Crystals of space group R-3m that contain tellurium and their lattice parameter c, formation energy and Debye temperature

The following table gives lattice parameter c, formation energy and Debye temperature for 11 crystals of space group R-3m that contain tellurium. Each value is a calculated one. The method is PBEsol, and the program is GPAW 26.7.0.

```
crystal    c (Å)  formation energy (eV/atom)  elastic Debye temperature (K)
LiBiTe2  20.9165                       -0.51                         188.45
CsLaTe2  26.2788                       -1.46                         158.51
InBiTe2  22.0135                       -0.23                         181.93
CdPbTe2  21.3901                       -0.30                         165.55
NaInTe2  22.6597                       -0.51                         192.63
InSbTe2  21.7200                       -0.16                         195.76
KLaTe2   24.1355                       -1.44                         177.81
RbBiTe2  25.4167                       -0.59                         156.17
LiYTe2   20.8287                       -1.31                         224.70
LiSbTe2  20.7667                       -0.44                         213.39
RbLuTe2  25.1864                       -1.30                         177.43
```

LiYTe2 has the highest Debye temperature in the table, 224.70 K. RbBiTe2 has the lowest, 156.17 K. The Debye temperature tends to fall as the lattice parameter c rises. When the lattice parameter c is larger, the Debye temperature is mostly lower. An exception is NaInTe2. Its lattice parameter c of 22.6597 Å is larger than the 21.3901 Å of CdPbTe2. Its Debye temperature of 192.63 K is higher than the 165.55 K of CdPbTe2.